Crystals that contain vanadium, calculated formation energy, density of states near the Fermi level, net spin moment per atom and mean nearest-neighbour distance

For 12 crystals that contain vanadium, the formation energy, density of states near the Fermi level, net spin moment per atom and mean nearest-neighbour distance below were calculated with PBEsol using VASP 6.6.1.

```
crystal   structure  formation energy (eV/atom)  DOS within 0.2 eV of the Fermi level (states/eV per atom)  net moment per atom (μB)  mean nearest-neighbour distance (Å)
Sr2VMnO6     P4/mmm                       -2.66                                                      0.205                      0.28                                 2.04
Sr2VO4       I4/mmm                       -2.89                                                      0.320                      0.12                                 2.09
Hf3VN4       P4/mmm                       -1.74                                                      0.485                      0.14                                 2.15
VCoAs2       Pmn2_1                       -0.39                                                      0.630                      0.42                                 2.39
TaVSe5         I4mm                       -0.17                                                      0.663                      0.02                                 2.33
V2GeTe4       I-4m2                       -0.04                                                      0.715                      0.57                                 2.72
HfVN2        P4/mmm                       -1.51                                                      0.722                      0.21                                 2.16
VTe2      CdI2 type                       -0.32                                                      0.737                      0.18                                 2.67
VMnPbAs        P3m1                        0.07                                                      0.742                      0.74                                 2.52
V2MnFe       P4/mmm                       -0.25                                                      0.953                      0.13                                 2.45
KVSe2           R3m                       -0.86                                                      1.067                      0.50                                 2.72
HfV         WC type                        0.39                                                      1.415                      0.55                                 2.84
```

Where the density of states near the Fermi level is higher, the mean nearest-neighbour distance is mostly larger as well. V2MnFe is an exception: its density of states near the Fermi level is higher than that of V2GeTe4 (0.953 states/eV per atom against 0.715 states/eV per atom), yet its mean nearest-neighbour distance is smaller (2.45 Å against 2.72 Å). Another exception concerns HfVN2, whose density of states near the Fermi level of 0.722 states/eV per atom is higher than the 0.630 states/eV per atom of VCoAs2, but whose mean nearest-neighbour distance of 2.16 Å is smaller than the 2.39 Å of VCoAs2.